**Computed mean nearest-neighbour distance, density of states near the Fermi level and surface energy for a set of films with (0001) faces**

This section collects the mean nearest-neighbour distance, density of states near the Fermi level and surface energy of 8 films with (0001) faces. Every value was obtained from LDA calculations carried out in VASP 6.6.1.

| crystal | crystal structure | film | mean nearest-neighbour distance (Å) | DOS within 0.2 eV of the Fermi level (states/eV per atom) | surface energy (J/m²) |
|---|---|---|---|---|---|
| Bi(0001) | R-3m | 7.7 Å | 3.048 | 0.13 | 0.343 |
| Ag(0001) | P6_3/mmc | 11.7 Å | 2.818 | 0.28 | 1.163 |
| In3Ni2(0001) | P-3m1 | 15.7 Å | 2.598 | 0.35 | 1.327 |
| Ge(0001) | hcp | 10.0 Å | 2.842 | 0.48 | 0.551 |
| Hf(0001) | P6/mmm | 7.1 Å | 2.830 | 0.98 | 1.994 |
| Ti3Pb(0001) | P6_3/mmc | 9.4 Å | 2.750 | 1.53 | 1.640 |
| Ti(0001) | hcp | 9.2 Å | 2.677 | 1.64 | 2.237 |
| Ni(0001) | hcp | 15.9 Å | 2.412 | 1.97 | 2.416 |

The density of states near the Fermi level and the surface energy broadly rise together. Where the density of states near the Fermi level is higher, the surface energy is usually higher too. Comparing Ge(0001) with Ag(0001) shows a departure from the tendency: Ge(0001) has the higher density of states near the Fermi level (0.48 states/eV per atom versus 0.28 states/eV per atom) but the lower surface energy (0.551 J/m² versus 1.163 J/m²). At 2.416 J/m², the surface energy of Ni(0001) is highest among these crystals, and at 0.343 J/m², that of Bi(0001) is lowest.